## Crystals that contain copper: density and formation energy

For 8 crystals that contain copper, the table gives density and formation energy as calculated with PBEsol in GPAW 26.7.0. The column of mean atomic mass follows from the formula alone.

| crystal | mean atomic mass (u) | density (g/cm³) | formation energy (eV/atom) |
|---|---|---|---|
| Cu5Pt (P-3m1) | 85.47 | 11.551 | −0.0262 |
| NiCuAg (Cmcm) | 76.70 | 9.942 | 0.1522 |
| NiCu2Sb (Heusler) | 76.89 | 9.307 | 0.1241 |
| Cu3Ge (P-6m2) | 65.82 | 8.498 | 0.1213 |
| Ga2Cu2Se3S (I4/mmm) | 66.94 | 6.431 | −0.2992 |
| GaInCu2O4 (P-3m1) | 46.95 | 6.297 | −1.2194 |
| Al6CuRu2 (C2/m) | 47.51 | 5.695 | −0.4620 |
| CaZrCuO4 (I4mm) | 36.98 | 5.361 | −2.4663 |

In most cases, the formation energy is higher where the density is higher. Compare Cu5Pt with NiCu2Sb: Cu5Pt has the higher density, 11.551 g/cm³ against 9.307 g/cm³, and still its formation energy (−0.0262 eV/atom) is lower than that of NiCu2Sb (0.1241 eV/atom). Looking at the formation energy alone, the range runs from −2.4663 eV/atom for CaZrCuO4 to 0.1522 eV/atom for NiCuAg.